Table of change in volume per atom, distance to the site's neighbours and maximum gap near the Fermi level for point defects in crystals that contain gallium

The values in the following table are change in volume per atom, distance to the site's neighbours and maximum gap near the Fermi level for 11 point defects in crystals that contain gallium, all computed with PBE+D3 in CP2K 2026.2.

```
crystal,crystal structure,defect,change in volume (%),mean distance to neighbours (Å),max. gap near the Fermi level (eV)
InGaZnO4,R3m,25% F,10.748,2.23,0.7
AlGa3O6,R3,16.7% Sn,6.204,2.22,2.0
Al3Ga2As5,R3m,"Si-doped, cell of 30 atoms",0.038,2.43,0.6
Ga3InN4,Pmn2_1,8.33% Sn,2.921,2.10,0.6
AlGa3Sb2As2,P-4m2,16.7% Zn,-0.883,2.49,0.2
Al2GaAs3,I-4m2,16.7% S,-0.636,2.46,0.9
Ga2InAsP2,P3m1,12.5% Si,0.457,2.46,0.5
GaAlN2,P3m1,11.1% Ge,1.146,1.94,2.3
GaIn2P3,P3m1,"Ge-doped, cell of 24 atoms",-0.764,2.42,0.4
AlGa2Sb2As,Imm2,"Si-doped, cell of 30 atoms",-1.989,2.42,0.2
GaAlAs2,Cm,"25% Se, −0.8% biaxial strain in the (100) plane",2.621,2.54,0.2
```

Crystals with a larger distance to the site's neighbours tend to have a smaller maximum gap near the Fermi level, though not in every case. The tendency does not hold for Al2GaAs3 with 16.7% S and Ge-doped GaIn2P3. Although Al2GaAs3 with 16.7% S has the larger distance to the site's neighbours, 2.46 Å compared with 2.42 Å, its maximum gap near the Fermi level of 0.9 eV is larger than the 0.4 eV of Ge-doped GaIn2P3.

Taking the 6 crystals that contain arsenic separately, their mean distance to the site's neighbours comes to 2.47 Å, while the others average 2.18 Å. With distances to the site's neighbours of 2.23 Å and 2.22 Å, InGaZnO4 with 25% F and AlGa3O6 with 16.7% Sn are close in distance to the site's neighbours, yet the maximum gap near the Fermi level is 0.7 eV for InGaZnO4 with 25% F and 2.0 eV for AlGa3O6 with 16.7% Sn.